## Table: lattice parameter a and band gap for crystals of space group F-43m that contain ruthenium

This page gives calculated lattice parameter a and band gap for 8 crystals of space group F-43m that contain ruthenium. The calculations were done in the unnamed code at the HSE06 level.

| crystal | a (Å) | band gap (eV) |
|---|---|---|
| BaCaRuBO6 | 7.476 | 1.5 |
| NbRuMo2 | 6.270 | 0.0 |
| Fe2RuSn | 6.147 | 0.0 |
| BaCaGaRuO6 | 7.825 | 2.1 |
| BaCaInRuO6 | 8.082 | 2.4 |
| BaCaAlRuO6 | 7.722 | 1.8 |
| TiCu4Ru | 6.722 | 0.0 |
| FeCoRuGe | 5.867 | 0.0 |

The largest lattice parameter a in the table belongs to BaCaInRuO6 (8.082 Å), the smallest lattice parameter a to FeCoRuGe (5.867 Å). On the whole, the band gap and the lattice parameter a go up together: a larger band gap tends to come with a larger lattice parameter a. Here is a series where one element moves down its group: BaCaAlRuO6 7.722 Å, BaCaGaRuO6 7.825 Å, BaCaInRuO6 8.082 Å. The lattice parameter a rises at every step. Looking at the 4 crystals that contain calcium, their lattice parameter a averages 7.776 Å. The other crystals average 6.252 Å.